This table covers 9 point defects in crystals that contain fluorine. It shows maximum atomic spin moment and gap between filled and empty levels. Each value is a PBE0@PBE result from GPAW 26.7.0. Structure relaxation was done separately, with PBEsol.

```json
[
  {"crystal": "KAlF4", "crystal structure": "P4/mbm", "defect": "F interstitial, cell of 25 atoms", "max. spin moment of an atom (μB)": 0.46, "gap between filled and empty levels (eV)": 4.5},
  {"crystal": "LiNbF6", "crystal structure": "R-3", "defect": "16.7% O", "max. spin moment of an atom (μB)": 0.51, "gap between filled and empty levels (eV)": 3.7},
  {"crystal": "MgF2", "crystal structure": "rutile", "defect": "S-doped, cell of 24 atoms", "max. spin moment of an atom (μB)": 0.46, "gap between filled and empty levels (eV)": 3.3},
  {"crystal": "LiF", "crystal structure": "rock salt", "defect": "Se-doped, cell of 32 atoms", "max. spin moment of an atom (μB)": 0.35, "gap between filled and empty levels (eV)": 2.9},
  {"crystal": "Ba2BrClF2", "crystal structure": "P4mm", "defect": "Se-doped, cell of 24 atoms", "max. spin moment of an atom (μB)": 0.34, "gap between filled and empty levels (eV)": 2.3},
  {"crystal": "LuYF6", "crystal structure": "Fm-3m", "defect": "Y interstitial, cell of 33 atoms", "max. spin moment of an atom (μB)": 0.21, "gap between filled and empty levels (eV)": 2.1},
  {"crystal": "CaPbF4", "crystal structure": "R-3m", "defect": "In-doped, −1% biaxial strain in the (0001) plane, cell of 24 atoms", "max. spin moment of an atom (μB)": 0.34, "gap between filled and empty levels (eV)": 2.0},
  {"crystal": "PbBrF", "crystal structure": "P4/nmm", "defect": "S-doped, cell of 24 atoms", "max. spin moment of an atom (μB)": 0.40, "gap between filled and empty levels (eV)": 1.9},
  {"crystal": "BaIF", "crystal structure": "P4/nmm", "defect": "I vacancy, cell of 23 atoms", "max. spin moment of an atom (μB)": 0.01, "gap between filled and empty levels (eV)": 1.5}
]
```

- LiNbF6 with 16.7% O has the largest maximum atomic spin moment in the table, at 0.51 μB. The I vacancy in BaIF has the smallest maximum atomic spin moment, at 0.01 μB.
- Maximum atomic spin moment and gap between filled and empty levels tend to move together. Where the maximum atomic spin moment is larger, the gap between filled and empty levels is mostly larger.
- Take S-doped PbBrF and Se-doped Ba2BrClF2. S-doped PbBrF has the larger maximum atomic spin moment, 0.40 μB against 0.34 μB. But its gap between filled and empty levels is smaller, 1.9 eV against 2.3 eV.